For 7 crystals of space group P4_2/nmc that contain oxygen, the density and band gap were calculated with PBE using the unnamed plane-wave code and are given below.

```
crystal  density (g/cm³)  band gap (eV)
PbO2                9.66            0.0
TeO4                5.80            0.6
ZrO2                5.91            4.0
HfO2               10.22            4.7
TiO2                4.34            2.5
CO2                 2.67            3.9
SnO2                7.01            0.8
```

Among the crystals listed, HfO2 has the highest density, at 10.22 g/cm³, and CO2 the lowest, at 2.67 g/cm³. No consistent connection is found here between density and band gap. TeO4 and ZrO2 are nearly alike in density (5.80 g/cm³ and 5.91 g/cm³) yet differ clearly in band gap (0.6 eV and 4.0 eV).

It is usual for PBE to give band gaps smaller than the measured values.